Values of densities of states near the Fermi level obtained for crystals that contain sulfur

The table below lists the densities of states near the Fermi level of 10 crystals that contain sulfur, as calculated with LDA in SIESTA 5.4.2. Before these calculations, the structures had been relaxed using r2SCAN+D3(BJ). The mean atomic mass was determined from the chemical formula and not from the calculations.

```
crystal            mean atomic mass (u)  DOS within 0.2 eV of the Fermi level (states/eV per atom)
Nb2PdSe2S4 (C2/m)                    64                                                      0.174
SnS2 (P6_3/mmc)                      61                                                      0.225
TiMoS4 (P-6m2)                       45                                                      0.285
ZrS2 (P6_3/mmc)                      52                                                      0.288
HfTaSe2S2 (P2/m)                     97                                                      0.357
TiS2 (P6_3/mmc)                      37                                                      0.424
Ta2MoSe4S2 (P3m1)                    93                                                      0.548
NbS2 (CdI2 type)                     52                                                      0.616
NbReSe2S2 (P-6m2)                    84                                                      0.716
NbS2 (P6_3/mmc)                      52                                                      0.925
```

No crystal in the table exceeded NbS2 (P6_3/mmc) in density of states near the Fermi level (0.925 states/eV per atom), and none fell below Nb2PdSe2S4 (0.174 states/eV per atom). The values did not reveal any clear connection between the mean atomic mass and the density of states near the Fermi level. For the 4 crystals in the table that contain niobium, the density of states near the Fermi level averaged 0.608 states/eV per atom. The remaining crystals averaged 0.354 states/eV per atom.